The density of states near the Fermi level, density and mean nearest-neighbour distance of crystals that contain silicon

GPAW was used to compute the density of states near the Fermi level, density and mean nearest-neighbour distance of 9 crystals that contain silicon with PBE. The table collects the results. One column needs no calculation. The mean atomic mass comes straight from the formula.

```
crystal            DOS within 0.2 eV of the Fermi level (states/eV per atom)  density (g/cm³)  mean atomic mass (u)  mean nearest-neighbour distance (Å)
SiGe4Pb3 (P3m1)                                                         0.34            6.814                 117.5                               2.6357
SiGeSn2 (P3m1)                                                          0.24            4.872                  84.5                               2.6133
HfTa3Si4 (Pm)                                                           0.50           10.905                 104.2                               2.5309
PdSiGe (P31m)                                                           0.39            6.831                  69.0                               2.4990
HfNi2Si2 (I4/mmm)                                                       0.53            8.534                  70.4                               2.3941
Al3Co4Si (R3)                                                           0.77            6.023                  43.1                               2.3455
Si3Sn2C3 (Pm)                                                           0.25            4.291                  44.7                               1.9449
TaSi2C3 (Imm2)                                                          0.37            6.437                  45.5                               1.9399
WSi3C4 (P3m1)                                                           0.23            5.879                  39.5                               1.9148
```

There is a clear trend. A higher density of states near the Fermi level tends to come with a higher density. A few crystals may break it. Not every crystal fits. Al3Co4Si has a higher density of states near the Fermi level than PdSiGe, 0.77 states/eV per atom against 0.39 states/eV per atom. Yet its density is lower, 6.023 g/cm³ against 6.831 g/cm³. The 3 crystals that contain carbon have a mean density of states near the Fermi level of 0.28 states/eV per atom. The others average 0.46 states/eV per atom.